# Calculated lattice parameter a, density and formation energy of crystals of space group P6/mmm that contain platinum

We calculate lattice parameter a, density and formation energy for 6 crystals of space group P6/mmm that contain platinum with PET-OMAD-S, using UPET, and list them below. The formula alone fixes the mean atomic mass, so no calculation enters that column.

| crystal | a (Å) | density (g/cm³) | mean atomic mass (u) | formation energy (eV/atom) |
|---|---|---|---|---|
| SrGa2Pt3 | 5.6135 | 12.5 | 135 | −0.8556 |
| YPt5 | 5.2728 | 16.7 | 177 | −0.6566 |
| LaPt5 | 5.3961 | 16.7 | 186 | −0.6320 |
| CaPt5 | 5.3110 | 15.8 | 169 | −0.4926 |
| LiPt5 | 5.2079 | 15.9 | 164 | −0.0734 |
| PtGe2 | 4.5542 | 11.3 | 113 | 0.2059 |

Across the table, mean atomic masses and densities mostly rise together. Not every pair follows the rule. The mean atomic mass of CaPt5 is higher than that of LiPt5, 169 u against 164 u, yet its density, 15.8 g/cm³, is lower than that of LiPt5, 15.9 g/cm³.